## Calculated density and mean nearest-neighbour distance of crystals of space group R3m

Calculations with PET-OMat-S in UPET 0.3.1 provide the density and mean nearest-neighbour distance of the 19 crystals of space group R3m gathered in the table below.

| crystal | density (g/cm³) | mean nearest-neighbour distance (Å) |
|---|---|---|
| Zr2Si3Sn2C3 | 5.4 | 2.204 |
| Li4CuAgSb2 | 5.4 | 2.767 |
| Si3Ge3Pb2C2 | 6.1 | 2.212 |
| CrMoCN | 7.5 | 2.044 |
| SiGePb2 | 6.6 | 2.741 |
| HfSiCN | 9.4 | 2.088 |
| Pt4Si3Ge | 12.5 | 2.506 |
| KMnSe2 | 4.2 | 2.792 |
| CuPdSi2Ge2 | 6.1 | 2.494 |
| Ta2Nb2C3 | 11.0 | 2.199 |
| Si3Ge4C | 4.2 | 2.262 |
| HfTi3P3C | 6.0 | 2.406 |
| LiBS2 | 2.2 | 1.969 |
| MgZn4S5 | 3.6 | 2.366 |
| AlIn3N4 | 6.0 | 2.071 |
| MnHgSe2 | 6.1 | 2.585 |
| Ta3AlRu8 | 12.3 | 2.674 |
| GeC4 | 4.9 | 1.638 |
| AgPd3Sn | 10.3 | 2.771 |

Of the crystals listed, Pt4Si3Ge has the highest density, 12.5 g/cm³, and LiBS2 the lowest, at 2.2 g/cm³. No clear connection between the density and the mean nearest-neighbour distance can be made out in this table.